### Computed band gap and effective hole mass: crystals of space group Pm

The table lists band gap and effective hole mass for 6 crystals of space group Pm, calculated with GLLB-SC in GPAW 26.7.0. Before these calculations, each structure was relaxed with r2SCAN. Mean atomic mass is fixed by the formula, so it is not a result of these calculations.

```
crystal,mean atomic mass (u),band gap (eV),hole mass (mₑ)
Ta3VO10,53.84,2.834,3.6
ZnCd2HgS4,77.38,1.782,0.4
Mg4Cd4Te5Se3,88.86,2.297,0.4
Cd6TeSe3S2,91.92,1.088,0.3
Zn4Cd4Te5Se3,99.13,1.196,0.2
MgZnCd2Te4,103.11,1.800,0.3
```

Where the effective hole mass is larger, the mean atomic mass is usually lower. Compare MgZnCd2Te4 and Zn4Cd4Te5Se3: the effective hole mass is larger for MgZnCd2Te4 (0.3 mₑ, against 0.2 mₑ), but the mean atomic mass is higher (103.11 u, against 99.13 u).

The largest effective hole mass belongs to Ta3VO10 (3.6 mₑ), the smallest to Zn4Cd4Te5Se3 (0.2 mₑ). Averaged over the 3 crystals that contain selenium, the effective hole mass is 0.3 mₑ. The remaining crystals average 1.4 mₑ.